Defect formation energy and maximum gap near the Fermi level for a set of hafnium vacancies in crystals that contain sulfur

The following table gives calculated values for 9 hafnium vacancies in crystals that contain sulfur: the defect formation energy and maximum gap near the Fermi level, obtained with PBE+D3(BJ) in GPAW.

```
crystal     crystal structure                                                                  defect  defect formation energy (eV)  max. gap near the Fermi level (eV)
ZrHfS4                  P-3m1  Hf vacancy, +1.5% biaxial strain in the (0001) plane, cell of 23 atoms                           7.3                               0.840
ZrHf3Se3S5                 Cm                     Hf vacancy (next to 4 S and 2 Se), cell of 23 atoms                           6.5                               0.643
Hf2SeS3                  P3m1                              Hf vacancy (next to 6 S), cell of 23 atoms                           7.6                               0.633
Zr2Hf2Se7S                 Pm                     Hf vacancy (next to 1 S and 5 Se), cell of 23 atoms                           6.5                               0.554
Hf3Se5S                    Cm                     Hf vacancy (next to 1 S and 5 Se), cell of 26 atoms                           7.2                               0.537
Hf2TiS6                  C2/m                                            Hf vacancy, cell of 26 atoms                           7.9                               0.492
HfSnSe2S2                P3m1  Hf vacancy, −3.6% biaxial strain in the (0001) plane, cell of 23 atoms                           6.5                               0.491
ZrHfSeS3                 P3m1                              Hf vacancy (next to 6 S), cell of 35 atoms                           7.3                               0.360
HfPtS4                   P2/m   Hf vacancy, +1.6% biaxial strain in the (100) plane, cell of 23 atoms                           7.2                               0.270
```

Of the crystals in the table, the Hf vacancy in ZrHfS4 has the largest maximum gap near the Fermi level (0.840 eV) and the Hf vacancy in HfPtS4 has the smallest maximum gap near the Fermi level (0.270 eV). No clear connection between the maximum gap near the Fermi level and the defect formation energy can be read from this table.